### Crystals that contain titanium: densities of states near the Fermi level

For 12 crystals that contain titanium, we calculated the densities of states near the Fermi level with MS2 as implemented in GPAW. The crystal structures had been relaxed beforehand with a different method, PBEsol. The column for mean atomic mass is derived from the formula, not from the calculations.

| crystal | mean atomic mass (u) | DOS within 0.2 eV of the Fermi level (states/eV per atom) |
|---|---|---|
| TiWN2 (P-6m2) | 65 | 0.18 |
| HfTiN2 (P-6m2) | 64 | 0.27 |
| TiGe2 (Fddd) | 64 | 0.34 |
| TiSi2 (Fddd) | 35 | 0.35 |
| TiSi (I-4m2) | 38 | 0.35 |
| TiPdSi2 (Pmc2_1) | 53 | 0.38 |
| TiTaSi2 (P-6m2) | 71 | 0.39 |
| TiS (NiAs type) | 40 | 0.50 |
| Ti3AlC (Pm-3m) | 37 | 0.54 |
| TiTe (NiAs type) | 88 | 0.57 |
| TiCoCu2 (Pmmm) | 58 | 0.65 |
| SrTiSi2 (Pmc2_1) | 48 | 0.76 |

SrTiSi2 shows the highest density of states near the Fermi level, 0.76 states/eV per atom. At the other end, TiWN2 has the lowest density of states near the Fermi level, 0.18 states/eV per atom. In this table, the density of states near the Fermi level and the mean atomic mass show no clear relation.